Crystals of space group P3m1 that contain selenium: calculated formation energies

The table below lists the formation energies of 11 crystals of space group P3m1 that contain selenium, which I calculated with PBE+D3(BJ) in VASP 6.6.1. I took the mean atomic mass directly from the formula, as it did not come out of the calculations.

| crystal | formation energy (eV/atom) | mean atomic mass (u) |
|---|---|---|
| Ti5Se3S7 | -1.323 | 47 |
| V2Sn2SeS7 | -0.634 | 54 |
| TiSn2SeS5 | -0.755 | 58 |
| TiMo3Se3S5 | -0.938 | 61 |
| Sn3Se2S4 | -0.465 | 71 |
| Sn4TeSeS6 | -0.199 | 73 |
| ZrPt3Se2S6 | -0.727 | 86 |
| TiW3Se6S2 | -0.738 | 95 |
| In8Se3S | -0.312 | 99 |
| Re2Se3S | -0.173 | 107 |
| Ga2Au2TeSe3 | -0.060 | 112 |

- Crystals with a higher mean atomic mass mostly had a higher formation energy as well.
- This did not hold for TiW3Se6S2 compared with Sn3Se2S4. With a higher mean atomic mass of 95 u against 71 u, TiW3Se6S2 still had a lower formation energy, -0.738 eV/atom against -0.465 eV/atom.
- The lowest formation energy belonged to Ti5Se3S7 (-1.323 eV/atom) and the highest formation energy to Ga2Au2TeSe3 (-0.060 eV/atom).